# Densities of states near the Fermi level in a set of crystals that contain silicon

Below are densities of states near the Fermi level for 15 crystals that contain silicon. They come from calculations with LDA, carried out in Elk 10.4.9. Structural relaxation was done beforehand with r2SCAN. The mean atomic mass is not a calculated result. It follows directly from the formula.

```
crystal	structure	mean atomic mass (u)	DOS within 0.2 eV of the Fermi level (states/eV per atom)
W2Si	P-31m	131.92	0.425
HfSi	Cmcm	103.29	0.260
WSiGe	I4mm	94.85	0.162
ZrWSi2	Pmmm	82.81	0.556
TaNbSi2	R-3m	82.51	0.656
WSi2	I4/mmm	80.00	0.085
TaSi2	P6_222	79.04	0.358
TiWSi2	Pmn2_1	71.97	0.476
LiPd2Si	Heusler	61.97	0.423
NbCoSi	P-62m	59.97	0.852
SiGe	NiAs type	50.36	0.369
NbSi2	I4/mmm	49.69	0.320
CrMoSiC	R3m	47.01	0.862
NiSi	P2_13	43.39	0.331
Ti2Si3Ge	C2	42.10	0.377
```

CrMoSiC has the highest density of states near the Fermi level here, at 0.862 states/eV per atom, and WSi2 the lowest, at 0.085 states/eV per atom. Sorting by mean atomic mass does not bring the densities of states near the Fermi level into any recognisable order.